**Calculated density and minimum direct gap for crystals of space group P6_3mc**

The table contains 10 crystals of space group P6_3mc together with their density and minimum direct gap, which were calculated with LAK in VASP.

| crystal | density (g/cm³) | minimum direct gap (eV) |
|---|---|---|
| LiBeSb | 4.368 | 1.5 |
| TiSiC2 | 3.471 | 1.6 |
| SnC | 6.529 | 1.2 |
| Ga4SbAs3 | 5.082 | 0.5 |
| MgS | 2.065 | 4.6 |
| Ga4SbP3 | 4.427 | 1.1 |
| CuCSN | 2.851 | 2.5 |
| CdS | 4.503 | 1.8 |
| ZnS | 3.978 | 3.0 |
| CuTeCN | 3.673 | 1.5 |

- MgS came out with the largest minimum direct gap, 4.6 eV, and Ga4SbAs3 with the smallest minimum direct gap, 0.5 eV.
- I found that a higher density usually went together with a smaller minimum direct gap.
- This did not hold for CdS and CuTeCN. The density of CdS was higher, 4.503 g/cm³ against 3.673 g/cm³, yet its minimum direct gap was larger, 1.8 eV against 1.5 eV.
- Another exception was ZnS compared with TiSiC2. With 3.978 g/cm³, ZnS had the higher density (against 3.471 g/cm³ for TiSiC2), yet we obtained a larger minimum direct gap for ZnS, 3.0 eV against 1.6 eV.
- The 4 crystals that contain sulfur had a mean minimum direct gap of 3.0 eV, while the mean for the remaining crystals was 1.2 eV.